**Calculated formation energy, mean nearest-neighbour distance and density for crystals that contain copper**

The formation energy, mean nearest-neighbour distance and density in the following table were computed in VASP with r2SCAN, for 16 crystals that contain copper. The mean atomic mass needs no calculation of this kind, since it follows from the formula of each crystal.

| crystal | structure | mean atomic mass (u) | formation energy (eV/atom) | mean nearest-neighbour distance (Å) | density (g/cm³) |
|---|---|---|---|---|---|
| AlCu2W | P4/mmm | 84 | 0.0447 | 2.55 | 10.7 |
| TaCu5 | P6_322 | 83 | 0.1840 | 2.56 | 10.9 |
| Cu2ZnSnS4 | Aem2 | 55 | -0.4986 | 2.30 | 4.5 |
| In2Cu3Sb | Amm2 | 90 | 0.1490 | 2.64 | 8.0 |
| In4Cu4Se7S | Imm2 | 81 | -0.5674 | 2.43 | 5.6 |
| AlCuPt | half-Heusler | 95 | -0.3072 | 2.47 | 10.2 |
| Al3NiCu | P-3m1 | 41 | -0.4498 | 2.41 | 4.8 |
| ZnCu2GeSe2S2 | Pmn2_1 | 61 | -0.5045 | 2.30 | 5.0 |
| NbCu5 | R-3c | 68 | 0.1694 | 2.55 | 8.9 |
| In3Cu2Sn | Amm2 | 98 | 0.0859 | 2.83 | 7.8 |
| GaCuSiSnO6 | R3 | 38 | -1.8929 | 1.86 | 6.1 |
| AlCuIr | C2/m | 94 | -0.4224 | 2.50 | 11.9 |
| ZnCu2PbS4 | I-4 | 66 | -0.4832 | 2.33 | 5.3 |
| Lu4Cu4Se7S | Imm2 | 96 | -1.1925 | 2.47 | 6.3 |
| AlCuPd2 | I4/mmm | 76 | -0.6492 | 2.62 | 9.3 |
| In2CuO4 | spinel | 51 | -1.3910 | 2.07 | 6.6 |

Looking down the columns, the crystals with the higher mean atomic mass usually also have the larger mean nearest-neighbour distance. Compare AlCuPt and AlCuPd2: the mean atomic mass is higher for AlCuPt (95 u, against 76 u), but the mean nearest-neighbour distance is smaller (2.47 Å, against 2.62 Å). In3Cu2Sn has the largest mean nearest-neighbour distance in the table, 2.83 Å, and GaCuSiSnO6 the smallest, 1.86 Å.